Calculated band gap, ionisation energy and electron affinity for single layers

The table below covers 10 single layers. The band gap, ionisation energy and electron affinity in it were calculated with optB86b-vdW, using VASP 6.6.1. We took the structures as relaxed with PBE and then ran the calculations on them.

\begin{tabular}{lrrr}
\hline
crystal & band gap (eV) & ionisation energy (eV) & electron affinity (eV) \\
\hline
TiSnF8 & 3.93 & 10.852 & 6.925 \\
ZrHfS4 & 1.19 & 6.564 & 5.374 \\
BiSbSe3 & 0.64 & 5.884 & 5.248 \\
Bi2TeSe2 & 1.07 & 6.113 & 5.044 \\
BiSbTeSe2 & 0.82 & 5.813 & 4.997 \\
Sb2TeSe2 & 0.75 & 5.682 & 4.928 \\
GaInS2 & 1.84 & 6.467 & 4.623 \\
WMoS4 & 1.72 & 6.001 & 4.284 \\
PbPS3 & 2.05 & 6.252 & 4.198 \\
GaS & 2.29 & 6.403 & 4.117 \\
\hline
\end{tabular}

For ionisation energy, the two ends are TiSnF8 at 10.852 eV and Sb2TeSe2 at 5.682 eV. There's a tendency here. Where the ionisation energy is higher, the band gap is usually larger as well. Against the trend, ZrHfS4 has a higher ionisation energy than PbPS3, 6.564 eV against 6.252 eV, and a band gap that is smaller, 1.19 eV against 2.05 eV.